Here we have calculated the volume per atom, minimum direct gap and electronic permittivity for 6 crystals that contain oxygen, using r2SCAN+D3(BJ) as the method and the unnamed code as the program, and collected the results in a table.

| crystal | volume per atom (Å³) | minimum direct gap (eV) | electronic relative permittivity |
|---|---|---|---|
| GaCuO2 (P6_3/mmc) | 10.77 | 2.250 | 5.491 |
| SrO (P6_3/mmc) | 20.09 | 3.069 | 3.161 |
| LiNbO3 (R-3) | 10.94 | 4.421 | 4.195 |
| LuYAl2O6 (Imm2) | 9.92 | 5.143 | 3.918 |
| ScAlO3 (R3c) | 9.65 | 5.408 | 3.912 |
| MgAl2O4 (spinel) | 9.35 | 6.304 | 2.897 |

There is a clear inverse trend between the electronic permittivity and the minimum direct gap. On the whole, the crystals with a higher electronic permittivity show a smaller minimum direct gap. The comparison of LuYAl2O6 with SrO goes against the trend. Although LuYAl2O6 has the higher electronic permittivity of the two, 3.918 rather than 3.161, its minimum direct gap is larger: 5.143 eV against 3.069 eV. Of all the crystals listed, GaCuO2 has the highest electronic permittivity (5.491) and MgAl2O4 the lowest (2.897).